**Crystals of space group Amm2 and their calculated mean nearest-neighbour distance, effective electron mass and density**

These 7 crystals of space group Amm2 are listed with their mean nearest-neighbour distance, effective electron mass and density, which we calculated with PBE in GPAW 26.7.0.

```
crystal,mean nearest-neighbour distance (Å),electron mass (mₑ),density (g/cm³)
BaTi2PbO6,2.025,0.93,6.7
Zr3HfO8,2.073,0.85,7.0
Ba2CaTi3O9,2.045,0.82,5.2
HfGeO3,1.972,0.58,7.0
Sr2Zr2Se5O,2.596,0.51,4.7
Na2LiS3,2.476,0.34,2.0
Cs2Pb2Cl5F,2.889,0.32,4.3
```

Crystals with a higher density tend to have a larger effective electron mass as well, though not in every case. The trend fails for HfGeO3 and BaTi2PbO6. HfGeO3 leads in density, 7.0 g/cm³ to 6.7 g/cm³, and yet its effective electron mass of 0.58 mₑ is smaller than the 0.93 mₑ of BaTi2PbO6. The largest effective electron mass belongs to BaTi2PbO6, at 0.93 mₑ, and the smallest effective electron mass to Cs2Pb2Cl5F, at 0.32 mₑ. Keep in mind that PBE usually overestimates volumes a little. The densities are then a little too low. Keep in mind that these calculations say nothing about whether each crystal can be made. Some are known only on paper.